In the table, calculated values of the band gap and density are given for 15 crystals that contain chlorine. The calculations were performed with SIESTA at the WC level.

```
crystal,band gap (eV),density (g/cm³)
Li2Cl3 (R-3c),0.0,2.115
KNa3Cl4 (Pm-3m),4.8,2.081
Li2CuCl3 (P-3m1),2.6,3.093
KCl (rock salt),5.3,2.040
K4NaCl5 (R-3m),5.1,2.041
Cs2AgSbCl6 (Fm-3m),1.1,4.021
LiCl (wurtzite),5.7,1.684
LaCl3 (P6_3/m),3.9,3.898
K2BrCl (R-3m),4.7,2.428
AgCl (rock salt),0.9,5.796
Ta2Cu2P3Cl3 (Amm2),0.0,6.657
Na2SnCl6 (Fm-3m),1.8,2.756
LiCl (rock salt),6.5,2.147
KNaWCl6 (F-43m),0.0,3.476
K3BrCl2 (Immm),4.8,2.280
```

The extremes of the density are given by Ta2Cu2P3Cl3 with 6.657 g/cm³ at the upper end and by LiCl (wurtzite) with 1.684 g/cm³ at the lower end. A tendency is observed for the density to be lower where the band gap is larger. LaCl3 goes against this: its band gap is larger than that of Li2Cl3 (3.9 eV against 0.0 eV), yet its density is higher (3.898 g/cm³ against 2.115 g/cm³).